Minimum optical phonon frequency, lattice parameter a and Young's modulus in crystals of space group Imm2 that contain sulfur

Here are 10 crystals of space group Imm2 that contain sulfur, each with its minimum optical phonon frequency, lattice parameter a and Young's modulus. None of these numbers is measured. They come from Stillinger-Weber calculations that I ran in LAMMPS.

```
crystal     min. optical phonon at Γ (cm⁻¹)  a (Å)  Young's modulus (GPa)
Hg7Se6S                                  29   4.28                   52.1
Hg5Te2Se2S                               32   4.36                   45.0
Hg5Te4S                                  33   4.47                   40.5
Hg5TeSeS3                                36   4.23                   51.6
CdHg2Se2S                                59   4.22                   64.3
Hg3SeS2                                  60   4.19                   59.6
Cd5Se4S                                  64   4.25                   82.6
ZnCdHgS3                                 67   4.04                   74.7
ZnCd4Se3S2                               68   4.16                   87.7
Cd2HgSe2S                                70   4.22                   74.5
```

Of all the crystals in the table, Cd2HgSe2S has the highest minimum optical phonon frequency, 70 cm⁻¹. The lowest minimum optical phonon frequency, 29 cm⁻¹, belongs to Hg7Se6S. The Young's modulus and the minimum optical phonon frequency largely move in step: the higher the one, the higher the other, as a rule.

Hg7Se6S and Hg5Te4S break the pattern. With 52.1 GPa, Hg7Se6S has the higher Young's modulus (against 40.5 GPa for Hg5Te4S), while its minimum optical phonon frequency of 29 cm⁻¹ is lower than the 33 cm⁻¹ of Hg5Te4S. Averaging the minimum optical phonon frequency gives 66 cm⁻¹ for the 5 crystals that contain cadmium and 38 cm⁻¹ for all the others.